Crystals of the CdI2 type: degree of spin polarisation near the Fermi level and Fermi velocity

I calculated the degree of spin polarisation near the Fermi level and Fermi velocity of 9 crystals of the CdI2 type with LDA (VWN). The program used was FLEUR. The results are collected in the table. The crystal structures had been relaxed with PBEsol before these calculations.

| crystal | degree of spin polarisation (%) | mean Fermi velocity (×10⁵ m/s) |
|---|---|---|
| Fe2Pd | 71.7 | 2.58 |
| FeNi2 | 40.2 | 3.20 |
| Fe2Pt | 66.5 | 2.64 |
| CoNi2 | 73.0 | 3.05 |
| Co2Pd | 58.0 | 3.79 |
| Ni2Pt | 72.8 | 2.80 |
| Ni2Pd | 76.0 | 2.51 |
| Co2Ir | 16.6 | 3.15 |
| Fe2Ni | 10.1 | 2.44 |

Of all crystals in the table, Ni2Pd has the highest degree of spin polarisation near the Fermi level, at 76.0 %. Fe2Ni has the lowest degree of spin polarisation near the Fermi level, at 10.1 %. I could not find a clear trend between the Fermi velocity and the degree of spin polarisation near the Fermi level in this table.